Calculated volume per atom, formation energy and density are given for 11 crystals of space group I4/mmm. The calculations were done with LDA in VASP 6.6.1. The mean atomic mass is not a result of the calculations. It follows from the formula.

| crystal | mean atomic mass (u) | volume per atom (Å³) | formation energy (eV/atom) | density (g/cm³) |
|---|---|---|---|---|
| Sc2BC2 | 24.95 | 11.3 | -0.64 | 3.7 |
| Sr4ZrTiMn2O12 | 39.57 | 11.6 | -3.11 | 5.7 |
| Ba3Fe2O6 | 56.33 | 14.6 | -2.36 | 6.4 |
| SrAg2Sn2 | 108.16 | 24.0 | -0.41 | 7.5 |
| SnPb3Te2Se2 | 144.18 | 29.7 | -0.39 | 8.1 |
| Pb5Te2S3 | 138.74 | 28.2 | -0.46 | 8.2 |
| LaRh2Ge2 | 98.00 | 17.9 | -0.93 | 9.1 |
| NiPdSn | 94.61 | 15.4 | -0.31 | 10.2 |
| Al3Os2 | 92.28 | 13.5 | -0.50 | 11.4 |
| PdBi2 | 174.79 | 23.6 | -0.22 | 12.3 |
| Fe3Pd4Pt | 98.54 | 13.3 | -0.03 | 12.3 |

On the whole, the formation energy is higher in crystals whose density is higher. The trend is not without exceptions. One exception is LaRh2Ge2 compared with SrAg2Sn2: LaRh2Ge2 has the higher density of the two (9.1 g/cm³ against 7.5 g/cm³), yet its formation energy is lower (-0.93 eV/atom against -0.41 eV/atom). Averaged over the 3 crystals that contain palladium, the density is 11.6 g/cm³. Averaged over the others, it is 7.5 g/cm³.